### Table of formation energies for crystals that contain gallium

For 18 crystals that contain gallium, I computed the formation energies with VASP at the PBEsol level, and the results are collected in the following table. The mean atomic mass follows directly from the formula and does not depend on the calculations.

| crystal | mean atomic mass (u) | formation energy (eV/atom) |
|---|---|---|
| AlGa2C2 (I4/mmm) | 38 | 0.79 |
| YSc2Ga2N5 (R3m) | 39 | -1.21 |
| AlGaCu2S4 (I-4) | 44 | -0.73 |
| Ga2InN3 (Immm) | 49 | -0.02 |
| GaInN2 (Cmmm) | 53 | 0.04 |
| Ga3SbN2 (P6_3mc) | 60 | -0.25 |
| GaAlAs2 (P1) | 62 | -0.36 |
| Ga5As3P2 (R3m) | 64 | -0.34 |
| VGaCu2Se4 (I-4) | 70 | -0.37 |
| AlGa2In2As4P (Cm) | 73 | -0.28 |
| AlGa4In3As8 (R3m) | 78 | -0.26 |
| AlGa3In4As8 (I-4m2) | 81 | -0.25 |
| Ga2Ag (I4/mmm) | 82 | 0.01 |
| Ga4Ru3 (C2/m) | 83 | -0.04 |
| AlGaCu2Te4 (I-4) | 92 | -0.27 |
| GaIn2 (Cmcm) | 100 | 0.04 |
| GaPbBiTe4 (I-4m2) | 142 | -0.06 |
| Ga2Pt9Sn (P-3m1) | 168 | -0.44 |

No clear trend links the mean atomic masses in the table to the formation energies.